Computed density of states near the Fermi level and distance to the site's neighbours for a set of point defects in crystals that contain aluminium

The table lists the density of states near the Fermi level and distance to the site's neighbours of 14 point defects in crystals that contain aluminium. All values were calculated with rev-vdW-DF2 in CP2K 2026.2.

```
crystal     crystal structure                      defect  DOS within 0.4 eV of the Fermi level (states/eV per atom)  mean distance to neighbours (Å)
Hf3Nb2Al3            P6_3/mcm                      25% Sc                                                      0.828                           2.8101
AlRu                CsCl type                      25% Nb                                                      0.534                           2.6403
ZrTiAl2Sb2               F222                      25% As                                                      0.471                           3.1266
Al3In                  I4/mmm  Sn-doped, cell of 32 atoms                                                      0.458                           3.1502
Al3Ni2Pt                 Cmmm                    8.33% Ga                                                      0.393                           2.7419
Al2PtRu               Heusler                      25% Ga                                                      0.390                           2.6288
ZrAlMoN3                 I4mm                     6.67% S                                                      0.387                           2.4374
SrAl2InAs                P3m1  Sb-doped, cell of 30 atoms                                                      0.372                           2.8921
TiNbAlC                 P-3m1                      25% Hf                                                      0.349                           2.2212
LaAl2Ge2                P-3m1  Lu-doped, cell of 30 atoms                                                      0.330                           3.0232
Al2Ir                  P4/mmm  Sn-doped, cell of 24 atoms                                                      0.328                           2.9947
Zr2AlAsTe2              P-4m2                      25% Ge                                                      0.278                           2.8250
Al5Mo                    R-3c                     12.5% W                                                      0.245                           2.7909
Al2Ga4PN5                P3m1                        5% O                                                      0.083                           2.0325
```

Of the crystals listed, Sn-doped Al3In has the largest distance to the site's neighbours, at 3.1502 Å. The smallest distance to the site's neighbours belongs to Al2Ga4PN5 with 5% O, at 2.0325 Å. No systematic trend links the distance to the site's neighbours to the density of states near the Fermi level in this set. A similar distance to the site's neighbours does not imply a similar density of states near the Fermi level. Hf3Nb2Al3 with 25% Sc and Al5Mo with 12.5% W have distances to the site's neighbours of 2.8101 Å and 2.7909 Å but densities of states near the Fermi level of 0.828 states/eV per atom and 0.245 states/eV per atom.